**Calculated values of shear modulus and formation energy for crystals that contain silicon**

We report the shear modulus and formation energy of 15 crystals that contain silicon. Each value was calculated with SevenNet-0, as implemented in SevenNet 0.13.0. Calculations of this kind do not show whether all of these crystals can be made, and some exist only on paper.

| crystal | structure | shear modulus (GPa) | formation energy (eV/atom) |
|---|---|---|---|
| Fe4Si3Sn | R3 | 45.62 | -0.308 |
| Mn5CoSi6 | Immm | 61.49 | -0.319 |
| CoRuSiGe | P4mm | 20.31 | -0.332 |
| NiPdSiGe | P4mm | 18.73 | -0.343 |
| CrWSi4 | Cmmm | 75.91 | -0.369 |
| NiRuSi4 | R-3m | 3.42 | -0.397 |
| Zn3Ni4Si3 | Pm | 36.84 | -0.398 |
| CoNi2PdSi2Ge2 | Pm | 33.24 | -0.415 |
| Co3PdSi8 | Cmmm | 10.92 | -0.425 |
| Ni3IrSi4 | Pm | 42.66 | -0.576 |
| Ni3Pd2PtIr2Si4 | Pm | 29.17 | -0.612 |
| Pd4PtRuSi3 | Pm | 22.54 | -0.612 |
| ZrHfRe2Si2 | Pm | 51.39 | -0.771 |
| MgCd3SiSnO8 | R3m | 34.03 | -1.719 |
| HfSiO4 | F-43m | 21.78 | -3.122 |

The highest formation energy in the set belongs to Fe4Si3Sn, at -0.308 eV/atom, while HfSiO4 has the lowest formation energy, at -3.122 eV/atom. Across these crystals, the shear modulus does not follow the formation energy in any clear way. The formation energy of NiRuSi4 (-0.397 eV/atom) is close to that of Zn3Ni4Si3 (-0.398 eV/atom), whereas their shear modulus differs clearly, 3.42 GPa compared with 36.84 GPa.